The table collects calculated maximum gap near the Fermi level and maximum atomic spin moment for 6 point defects in crystals that contain gallium. The method was PBE+D3(BJ), and the program VASP 6.6.1. The geometries were not relaxed with the method used here but beforehand with PBEsol.

```
crystal	crystal structure	defect	max. gap near the Fermi level (eV)	max. spin moment of an atom (μB)
AlGaO3	Cc	N-doped, cell of 40 atoms	2.33	0.55
GaAlN2	Pmc2_1	Al vacancy, cell of 31 atoms	2.31	0.43
AlGa2InO6	R3	Ga vacancy (site 1 of 2), cell of 39 atoms	2.49	0.38
Ga2HgSe4	I-4	Sn-doped, cell of 35 atoms	0.74	0.15
GaSe	–	5.56% Hg, sheet	2.05	0.09
Al2GaP3	P3m1	P-on-Ga antisite, cell of 24 atoms	0.46	0.00
```

On the whole, the maximum atomic spin moment is larger where the maximum gap near the Fermi level is larger, though the tendency is not without exceptions. Not every pair fits, however. For the Ga vacancy in AlGa2InO6 and N-doped AlGaO3 the maximum gap near the Fermi level is 2.49 eV and 2.33 eV, and the maximum atomic spin moment is 0.38 μB and 0.55 μB, so the larger maximum gap near the Fermi level here goes with the smaller maximum atomic spin moment. Looking down the column for maximum atomic spin moment, we find the largest value for N-doped AlGaO3 (0.55 μB) and the smallest for the P-on-Ga antisite in Al2GaP3 (0.00 μB).